# Table of formation energy, elastic constant C12 and lattice parameter a for crystals of space group P6_3mc

Below are formation energy, elastic constant C12 and lattice parameter a for 7 crystals of space group P6_3mc. Every value comes from PET-OMAD-S+D3(BJ) calculations done in UPET.

\begin{tabular}{lrrr}
\hline
crystal & formation energy (eV/atom) & C12 (GPa) & a (Å) \\
\hline
SiSnC2 & 0.359 & 108.76 & 3.30 \\
HfSiC2 & -0.032 & 109.32 & 3.31 \\
TiSiC2 & -0.083 & 110.62 & 3.18 \\
NaCdP & -0.203 & 36.32 & 4.27 \\
Zn3TeSe2 & -0.479 & 48.97 & 4.03 \\
Al2SeS & -0.737 & 31.18 & 3.60 \\
Mg3TeSe2 & -1.021 & 40.82 & 4.28 \\
\hline
\end{tabular}

The highest formation energy in the table belongs to SiSnC2 (0.359 eV/atom), the lowest formation energy to Mg3TeSe2 (-1.021 eV/atom). Sorting by lattice parameter a roughly reverses the order by formation energy, with a larger lattice parameter a usually meaning a lower formation energy. Not every pair follows the tendency. The lattice parameter a of NaCdP is larger than that of Al2SeS (4.27 Å versus 3.60 Å), while its formation energy of -0.203 eV/atom is higher than the -0.737 eV/atom of Al2SeS. Averaged over the 3 crystals that contain selenium, the formation energy is -0.746 eV/atom. The remaining crystals average 0.010 eV/atom. The lattice parameter a of NaCdP is 4.27 Å, close to the 4.28 Å of Mg3TeSe2, yet the formation energy is -0.203 eV/atom for one and -1.021 eV/atom for the other.